Calculated with PW91 in SIESTA 5.4.2, the density of states near the Fermi level, work function and mean nearest-neighbour distance of 6 films that contain scandium are collected in the table below.

\begin{tabular}{lrrrrr}
\hline
crystal & crystal structure & film & DOS within 0.2 eV of the Fermi level (states/eV per atom) & work function (eV) & mean nearest-neighbour distance (Å) \\
\hline
Sc3Cu2Ag4(001) & – & 14 Å, Cu at the surface & 0.789 & 4.37 & 2.82 \\
Sc3Ag4Au2(001) & – & 14 Å, Au at the surface & 0.726 & 4.61 & 2.87 \\
ScAg(110) & CsCl type & 7.3 Å & 1.197 & 3.06 & 2.90 \\
Sc3Zn2Ag4(001) & – & 14 Å, Zn at the surface & 0.751 & 3.89 & 2.92 \\
ScAg2(001) & – & 14 Å, Ag at the surface & 0.731 & 4.15 & 2.94 \\
Lu2Mg3Sc(11-20) & – & 10 Å, Sc at the surface & 1.577 & 2.56 & 3.18 \\
\hline
\end{tabular}

The largest mean nearest-neighbour distance in the table belongs to Lu2Mg3Sc(11-20) (3.18 Å), the smallest to Sc3Cu2Ag4(001) (2.82 Å). Crystals with a larger mean nearest-neighbour distance mostly have a smaller work function. Not every pair follows this. For ScAg2(001), the mean nearest-neighbour distance is larger than for ScAg(110) (2.94 Å against 2.90 Å), but the work function is larger (4.15 eV against 3.06 eV).